**Crystals of space group Ima2: band gaps**

For 11 crystals of space group Ima2 we calculated band gaps with r2SCAN, using VASP 6.6.1, and collected the results in the table. The geometries were taken from an earlier relaxation with PBE. Mean atomic masses are listed for reference. They follow from the formula alone.

```
crystal     band gap (eV)  mean atomic mass (u)
HfSiO4               5.09                 45.10
SiGeO4               4.66                 27.45
SnSiO4               2.94                 35.13
Zn2GeSnO6            2.22                 41.81
Ba2In2O5             1.33                 64.92
Sn2SeS3              1.08                 68.76
Li2AlGaGe2           0.24                 42.64
Nb2WCN2              0.00                 68.28
MgSnAs2              0.00                 73.21
MgSnSb2              0.00                 96.63
KAu4GeSn             0.00                145.47
```

There is a tendency for the mean atomic mass to be lower in crystals whose band gap is larger. The tendency does not hold for HfSiO4 and SnSiO4. The band gap of HfSiO4 is larger, at 5.09 eV against 2.94 eV, but its mean atomic mass is higher: 45.10 u against 35.13 u. These results do not show that each crystal can be made. Some of them exist only on paper.